### Current results on band gaps for crystals that contain magnesium

In this round I calculated band gaps for 12 crystals that contain magnesium using FLEUR with PBEsol, and I list the values here. The mean atomic mass column is taken from the formulas and not from any of the runs.

```json
[
  {"crystal": "MgZnO2 (P4/nmm)", "mean atomic mass (u)": 30.4, "band gap (eV)": 2.0},
  {"crystal": "Mg2SeS (Pmmn)", "mean atomic mass (u)": 39.9, "band gap (eV)": 1.9},
  {"crystal": "Mg2ZnCdO4 (P4/mmm)", "mean atomic mass (u)": 36.3, "band gap (eV)": 0.2},
  {"crystal": "Mg3ZnO4 (Pm-3m)", "mean atomic mass (u)": 25.3, "band gap (eV)": 2.2},
  {"crystal": "KMgH3 (cubic perovskite)", "mean atomic mass (u)": 13.3, "band gap (eV)": 2.4},
  {"crystal": "Mg4TlSb (R-3m)", "mean atomic mass (u)": 70.6, "band gap (eV)": 0.0},
  {"crystal": "LaMg (CsCl type)", "mean atomic mass (u)": 81.6, "band gap (eV)": 0.0},
  {"crystal": "MgPdO2 (R-3m)", "mean atomic mass (u)": 40.7, "band gap (eV)": 0.0},
  {"crystal": "Mg2Cd2HgS5 (R3m)", "mean atomic mass (u)": 63.4, "band gap (eV)": 0.9},
  {"crystal": "LuMg2 (P6_3/mmc)", "mean atomic mass (u)": 74.5, "band gap (eV)": 0.0},
  {"crystal": "Mg6AsP2Br3 (R32)", "mean atomic mass (u)": 43.5, "band gap (eV)": 0.7},
  {"crystal": "Ca2MgPd2 (Immm)", "mean atomic mass (u)": 63.5, "band gap (eV)": 0.0}
]
```

I see a general tendency for a higher mean atomic mass to go with a smaller band gap. I note an exception in Mg2Cd2HgS5 compared with Mg2ZnCdO4: its mean atomic mass is higher (63.4 u versus 36.3 u), while its band gap is larger (0.9 eV versus 0.2 eV).